Calculations with GLLB-SC in GPAW gave the effective electron mass and band gap of 7 crystals of three elements. These values are collected in the table. Relaxation of the structures was done first, with PBE+D3(BJ). The mean atomic mass is not a calculated result. It follows from the formula.

```
crystal	electron mass (mₑ)	mean atomic mass (u)	band gap (eV)
ScTaCl8 (P2)	3.25	51.0	3.824
Mo2SeS3 (P-3m1)	0.71	61.2	0.908
MgCdCl4 (P2/c)	0.59	46.4	6.582
MgCdCl4 (P2/m)	0.50	46.4	6.306
Sb7AsS12 (Pm)	0.47	65.6	1.901
Mg2BrCl3 (P3m1)	0.39	39.1	7.933
ZrGeTe4 (Cmc2_1)	0.30	112.4	0.441
```

Crystals with a larger band gap mostly have a lower mean atomic mass. Check Sb7AsS12 and Mo2SeS3 for yourself. Sb7AsS12 has the larger band gap (1.901 eV, against 0.908 eV for Mo2SeS3), yet its mean atomic mass (65.6 u) is higher than that of Mo2SeS3 (61.2 u).